Computed mean nearest-neighbour distance, surface energy and band gap of films with (010) faces

The table that follows gives calculated values of mean nearest-neighbour distance, surface energy and band gap for 13 films with (010) faces. All calculations were run in the unnamed code with PBEsol.

```
crystal          crystal structure    film  mean nearest-neighbour distance (Å)  surface energy (J/m²)  band gap (eV)
TiNbB2(010)                   Amm2   6.5 Å                               2.0278                  3.837            0.0
Al2GaAsP2(010)                Imm2   3.9 Å                               2.3133                  0.730            1.9
Pt2SiGe(010)                Pmc2_1   6.0 Å                               2.3703                  1.922            0.0
Ga4SbAsP2(010)                  Cm  10.0 Å                               2.3889                  0.674            0.7
MgHgS2(010)                     Cm   8.2 Å                               2.4210                  0.417            1.8
TiSi(010)                     Pnma  10.9 Å                               2.4432                  2.191            0.0
Ga2In2BiP3(010)                 Cm   8.2 Å                               2.4435                  0.483            0.9
TiNi2Pt2Mo(010)                 Cm   8.2 Å                               2.5058                  2.651            0.0
Al3Cu2(010)                   C2/m   8.7 Å                               2.5085                  1.234            0.0
ZrVSe4(010)                     Pc  19.0 Å                               2.5141                  0.958            0.0
Na2In3AgS6(010)               C2/m  17.0 Å                               2.5683                  0.520            1.1
CdPbAsP(010)                    Cc   8.6 Å                               2.5696                  0.517            0.4
SnPb4Se5(010)                 R-3m   8.6 Å                               2.8265                  0.352            0.8
```

Averaged over the 3 crystals that contain titanium, the band gap is 0.0 eV, whereas the others average 0.8 eV. A higher surface energy generally goes along with a smaller band gap in this table. The tendency is not without exceptions. Thus Al2GaAsP2(010) has a higher surface energy than SnPb4Se5(010) (0.730 J/m² against 0.352 J/m²), yet its band gap is larger: 1.9 eV compared with 0.8 eV.